Using SevenNet-0+D3(BJ) in SevenNet, we calculated the lattice parameter a and density of 8 crystals of space group R-3m that contain sulfur, and the results are listed below.

| crystal | a (Å) | density (g/cm³) |
|---|---|---|
| NaYbS2 | 4.01 | 4.926 |
| GaS | 3.58 | 3.902 |
| MgAl2S4 | 3.67 | 2.414 |
| Sb2S3 | 3.90 | 4.776 |
| BaCaS2 | 4.26 | 3.688 |
| SnS2 | 3.67 | 4.471 |
| Cs2CdS2O6 | 5.67 | 4.688 |
| NaLaS2 | 4.18 | 3.825 |

At the top end of the lattice parameter a range sits Cs2CdS2O6 with 5.67 Å, and at the bottom end sits GaS with 3.58 Å. In this table, lattice parameter a and density show no clear relation to each other.